Films that contain silicon: calculated net spin moment per atom, density of states near the Fermi level and work function

I calculated the net spin moment per atom, density of states near the Fermi level and work function of 6 films that contain silicon with PBEsol in GPAW and list the results in the table below. The geometries come from an earlier relaxation with PBE, not from the method used for the properties.

```
crystal         crystal structure                     film  net moment per atom (μB)  DOS within 0.2 eV of the Fermi level (states/eV per atom)  work function (eV)
HfCoSi(110)                     –   8 Å, Co at the surface                     0.000                                                        0.8                3.85
Ti3CuSi2(100)                   –  10 Å, Cu at the surface                     0.095                                                        0.9                3.14
ZrTiCoSi2(100)              I-4m2                    7.6 Å                     0.146                                                        0.8                4.14
VWMoSi2Ge(100)                  –    8 Å, V at the surface                     0.150                                                        0.8                4.05
Hf2TiVSi4(100)                  –    7 Å, V at the surface                     0.177                                                        0.7                4.07
Mn2RuSi(110)                F-43m                    4.1 Å                     2.026                                                        0.8                4.40
```

Of all entries, Mn2RuSi(110) has the largest net spin moment per atom (2.026 μB) and HfCoSi(110) the smallest (0.000 μB). A larger work function mostly goes along with a larger net spin moment per atom in this set. Compare HfCoSi(110) and Ti3CuSi2(100). The work function of HfCoSi(110) is larger (3.85 eV against 3.14 eV), but its net spin moment per atom is smaller (0.000 μB against 0.095 μB), contrary to the tendency.